Calculated densities of states near the Fermi level of crystals that contain silicon

Listed below are the densities of states near the Fermi level of 7 crystals that contain silicon, as calculated with PBEsol using Quantum ESPRESSO. The geometries were not relaxed in these calculations but had been optimized earlier with PBE. Mean atomic masses were obtained from the chemical formulas rather than from the calculations.

```
crystal            mean atomic mass (u)  DOS within 0.2 eV of the Fermi level (states/eV per atom)
Si2Ge3C3 (P3m1)                   38.76                                                      0.145
SiC (WC type)                     20.05                                                      0.285
Co3PtSi4 (R3)                     60.53                                                      0.441
ZrTa3Si4 (Pmm2)                   93.30                                                      0.465
ZrHfCo4Si4 (C2/m)                 61.78                                                      0.535
SiSn (CsCl type)                  73.40                                                      0.553
Ta2SiC (R-3m)                    100.50                                                      0.660
```

In general, a higher density of states near the Fermi level is accompanied by a higher mean atomic mass. Counter to this tendency, the mean atomic mass of SiC (20.05 u) is lower than that of Si2Ge3C3 (38.76 u), even though the density of states near the Fermi level of SiC is higher (0.285 states/eV per atom vs 0.145 states/eV per atom). With 0.660 states/eV per atom, Ta2SiC has the highest density of states near the Fermi level of all crystals in the table, whereas the density of states near the Fermi level of Si2Ge3C3 is lowest, at 0.145 states/eV per atom.